The table below collects the bulk modulus, band gap and lattice parameter a for 12 crystals of space group Fd-3m that contain oxygen. Every value comes from a PBE calculation carried out in the unnamed code.

| crystal | bulk modulus (GPa) | band gap (eV) | a (Å) |
|---|---|---|---|
| KTe2O6 | 98.83 | 0.00 | 10.504 |
| CsSe2O6 | 109.13 | 0.00 | 9.951 |
| RbTe2O6 | 100.36 | 0.00 | 10.530 |
| In3O4 | 121.20 | 0.00 | 9.386 |
| AgPO3 | 197.89 | 0.28 | 9.290 |
| MnO2 | 105.21 | 0.59 | 8.121 |
| VAgO3 | 142.35 | 0.59 | 9.970 |
| AgNbO3 | 118.89 | 0.91 | 10.518 |
| TaAgO3 | 127.38 | 0.96 | 10.528 |
| TiO2 | 91.43 | 3.27 | 8.394 |
| La2Si2O7 | 191.11 | 3.77 | 10.069 |
| LiReO4 | 34.09 | 4.15 | 8.820 |

The lattice parameter a ranges from 8.121 Å for MnO2 up to 10.530 Å for RbTe2O6. There is no evident connection between the band gap and the lattice parameter a of the crystals listed here. Measured band gaps are usually larger than those calculated with PBE.